Point defects in crystals that contain titanium: calculated defect formation energy and outward shift of the neighbours

The following table summarises the defect formation energy and outward shift of the neighbours of 12 point defects in crystals that contain titanium, each calculated with PET-OMat-S as implemented in UPET.

```
crystal     crystal structure                                                                  defect  defect formation energy (eV)  mean outward shift of neighbours (Å)
HfTiCN                    R3m                     N vacancy (next to 3 Hf and 3 Ti), cell of 31 atoms                         3.350                                  0.05
Hf3TiC4                  R-3m                              Hf vacancy (site 1 of 2), cell of 31 atoms                         9.132                                  0.09
ZrTiS4                 P2_1/m                                            Zr vacancy, cell of 23 atoms                         6.066                                 −0.23
HfTiC2                   R-3m                                     Hf-on-Ti antisite, cell of 28 atoms                        −0.202                                  0.04
ZrTiH2                   Pmmm                                            Zr vacancy, cell of 31 atoms                         2.248                                 −0.15
Ti2AlGa                  Cmmm  Ga vacancy, +0.75% biaxial strain in the (100) plane, cell of 31 atoms                         2.501                                 −0.01
TiMo                CsCl type                                     Ti-on-Mo antisite, cell of 32 atoms                        −0.007                                  0.07
TiTaC2                   R-3m                              C vacancy (next to 6 Ta), cell of 31 atoms                         0.495                                  0.04
TiW2                     Cmmm                               W vacancy (site 3 of 3), cell of 35 atoms                         3.064                                 −0.06
TiSe2                       –                                     Ti vacancy, sheet, cell of 35 atoms                         5.288                                  0.04
TiS                   WC type                                      Ti-on-S antisite, cell of 36 atoms                         2.649                                  0.10
Ti2TaNbRu4             P4/mmm                                     Nb-on-Ru antisite, cell of 32 atoms                        −0.060                                  0.00
```

Knowing the outward shift of the neighbours of a crystal in this set tells one little about its defect formation energy. The defect formation energy ranges from −0.202 eV for the Hf-on-Ti antisite in HfTiC2 to 9.132 eV for the Hf vacancy in Hf3TiC4.